The following table collects mean nearest-neighbour distance and density for 20 crystals of space group P-3m1. These are calculated values, obtained with PBEsol using VASP. The column with the mean atomic mass is not calculated. Its values follow from the formula of each crystal.

| crystal | mean nearest-neighbour distance (Å) | density (g/cm³) | mean atomic mass (u) |
|---|---|---|---|
| SiCO4 | 1.458 | 2.1 | 17.3 |
| ScGaBN3 | 1.821 | 4.4 | 27.9 |
| CdNi2SiO6 | 1.883 | 5.8 | 35.4 |
| K2Al2Sb2O7 | 1.962 | 3.6 | 37.5 |
| Li2HfN2 | 2.087 | 7.5 | 44.1 |
| Y2ScN3 | 2.352 | 5.5 | 44.1 |
| YAl2SiGe | 2.593 | 4.1 | 48.7 |
| Nb4CN3 | 2.181 | 8.2 | 53.2 |
| Ba3SrRu2O9 | 2.141 | 6.6 | 56.4 |
| Cu2AuCl3 | 2.497 | 7.0 | 71.7 |
| ErAl2Ge2 | 2.612 | 6.0 | 73.3 |
| SnP | 2.418 | 5.0 | 74.8 |
| Cd5HgS6 | 2.704 | 6.6 | 79.6 |
| ScMn2Sb2 | 2.662 | 6.2 | 79.7 |
| InCu2Ag | 2.683 | 9.3 | 87.4 |
| Sc3Ag2Ir | 2.831 | 8.3 | 90.5 |
| La3Zn2Ag | 3.184 | 7.1 | 109.2 |
| Ba2TiNbTe6 | 2.958 | 6.4 | 118.1 |
| Au2Ge2Te5 | 2.865 | 8.8 | 130.8 |
| NdAuPb | 2.997 | 11.3 | 182.8 |

- The mean nearest-neighbour distance ranges from 1.458 Å for SiCO4 to 3.184 Å for La3Zn2Ag.
- If we compare the mean nearest-neighbour distance with the mean atomic mass, we see a general tendency for a larger mean nearest-neighbour distance to come with a higher mean atomic mass.
- An exception is Y2ScN3. Its mean nearest-neighbour distance (2.352 Å) is larger than that of Ba3SrRu2O9 (2.141 Å), while its mean atomic mass (44.1 u) is lower than that of Ba3SrRu2O9 (56.4 u).